Point defects in crystals that contain germanium, calculated substitution energy and change in volume per atom

The table lists substitution energy and change in volume per atom for 13 point defects in crystals that contain germanium, calculated with r2SCAN+D3(BJ) in the unnamed code.

| crystal | crystal structure | defect | substitution energy (eV) | change in volume (%) |
|---|---|---|---|---|
| GeO2 | rutile | Cu-doped, cell of 24 atoms | 5.529 | 0.73 |
| Hf3Ge3N8 | Imm2 | C-doped, cell of 28 atoms | 3.495 | 1.36 |
| Ge | diamond | Re-doped, cell of 32 atoms | 3.146 | -0.02 |
| Cu2GeSe2S | Cmc2_1 | N-doped, cell of 36 atoms | 1.384 | -2.99 |
| Si4GeC3 | P-43m | Ga-doped, cell of 64 atoms | 0.954 | 0.34 |
| BaMgAgGe2 | I-4m2 | Zn-doped, cell of 45 atoms | 0.715 | 0.09 |
| GeBiTe3 | P-31m | Sb-doped, cell of 30 atoms | 0.445 | -0.54 |
| Ti2SiGe | Pmmm | Ga-doped, −1.2% biaxial strain in the (100) plane, cell of 32 atoms | 0.063 | 0.22 |
| GeS2 | P4_2/nmc | Sn-doped, cell of 24 atoms | -0.020 | 2.27 |
| Ge3Sn | Pmn2_1 | Al-doped, cell of 32 atoms | -0.064 | -1.49 |
| GeSe2 | I-42d | Si-doped, cell of 48 atoms | -0.612 | -0.31 |
| GeN2 | Pa-3 | F-doped, cell of 24 atoms | -1.017 | 1.93 |
| SiGeSn2O8 | Imm2 | Al-doped, cell of 48 atoms | -1.855 | -1.72 |

The highest substitution energy is found for Cu-doped GeO2 and the lowest substitution energy for Al-doped SiGeSn2O8, at 5.529 eV and -1.855 eV. The change in volume per atom varies without clear regard to the substitution energy.